## A table of maximum zone-centre phonon frequency without LO shift, mean nearest-neighbour distance and formation energy for crystals that contain gold

We calculated the maximum zone-centre phonon frequency without LO shift, mean nearest-neighbour distance and formation energy of 10 crystals that contain gold with r2SCAN, using the unnamed plane-wave code. The results are shown in the table below. The mean atomic mass is not a result of the calculations. It follows directly from the chemical formula.

| crystal | max. phonon at Γ, no LO shift (cm⁻¹) | mean atomic mass (u) | mean nearest-neighbour distance (Å) | formation energy (eV/atom) |
|---|---|---|---|---|
| CuAu2PS4 (I-4) | 442 | 77 | 2.2180 | −0.13 |
| ZnAu2GeTe2Se2 (P1) | 258 | 118 | 2.4709 | −0.22 |
| Al2In2CoAu (R-3m) | 344 | 90 | 2.5292 | −0.21 |
| CdAu2SiTe4 (I-42m) | 330 | 131 | 2.6416 | −0.15 |
| CuAu (P4/mmm) | 191 | 130 | 2.6941 | −0.06 |
| AlCuAu2 (I-4m2) | 219 | 121 | 2.6988 | −0.25 |
| InAuTe2 (I-42d) | 164 | 142 | 2.7654 | −0.30 |
| InAg2Au (P4/mmm) | 144 | 132 | 2.8966 | −0.11 |
| Na2Au2TeSe (P4mm) | 168 | 108 | 2.9293 | −0.51 |
| La2CuAu (P4/mmm) | 112 | 135 | 3.1954 | −0.48 |

The crystal with the largest mean nearest-neighbour distance is La2CuAu (3.1954 Å), and the one with the smallest mean nearest-neighbour distance is CuAu2PS4 (2.2180 Å). There is a tendency in the table: where the mean nearest-neighbour distance is larger, the maximum zone-centre phonon frequency without LO shift is usually lower. It is a tendency, not a strict law, so some crystals may not follow it. Al2In2CoAu does not follow this pattern. Its mean nearest-neighbour distance of 2.5292 Å is larger than the 2.4709 Å of ZnAu2GeTe2Se2, yet its maximum zone-centre phonon frequency without LO shift, 344 cm⁻¹, is higher than that of ZnAu2GeTe2Se2 (258 cm⁻¹).

Calculations like these cannot show whether all of the crystals can be made, and some of them have so far existed only on paper.